Overview of films with (001) faces with calculated density of states near the Fermi level and work function

The table lists the density of states near the Fermi level and work function of 17 films with (001) faces, calculated with r2SCAN in VASP. All calculations use structures relaxed beforehand with PBE.

| crystal | crystal structure | film | DOS within 0.2 eV of the Fermi level (states/eV per atom) | work function (eV) |
|---|---|---|---|---|
| HfN(001) | rock salt | 20.4 Å | 0.29 | 2.14 |
| GaPt(001) | P2_13 | 7.5 Å | 0.34 | 4.70 |
| ZrTa2Si6(001) | C222 | 20.1 Å | 0.35 | 4.11 |
| NiSi(001) | Pnma | 11.2 Å | 0.38 | 4.53 |
| Al2Ni(001) | Immm | 16.0 Å | 0.43 | 4.14 |
| HfTi4N5(001) | I4/m | 6.5 Å | 0.45 | 2.70 |
| AuSn4(001) | Ccce | 13.1 Å | 0.48 | 4.37 |
| LiNiO2(001) | I4_1/amd | 4.2 Å | 0.53 | 5.49 |
| WSiGe(001) | Cmcm | 9.3 Å | 0.56 | 4.43 |
| CuSe2(001) | Pnnm | 9.5 Å | 0.58 | 5.27 |
| Ta3Si5Ge(001) | C2 | 6.6 Å | 0.71 | 4.25 |
| AlNi2Ge(001) | – | 10 Å, Ge at the surface | 0.71 | 4.70 |
| Fe(001) | bcc | 7.1 Å | 0.71 | 3.70 |
| NiAsSe(001) | P2_13 | 5.9 Å | 0.79 | 4.96 |
| ZrNi(001) | – | 8 Å, Ni at the surface | 0.85 | 3.92 |
| TiCoSi(001) | Pnma | 10.3 Å | 0.98 | 3.73 |
| Nb(001) | bcc | 6.6 Å | 1.62 | 3.61 |

Of all entries, LiNiO2(001) reaches the largest work function (5.49 eV), while HfN(001) shows the smallest (2.14 eV). In this table, the work function and the density of states near the Fermi level show no clear relation.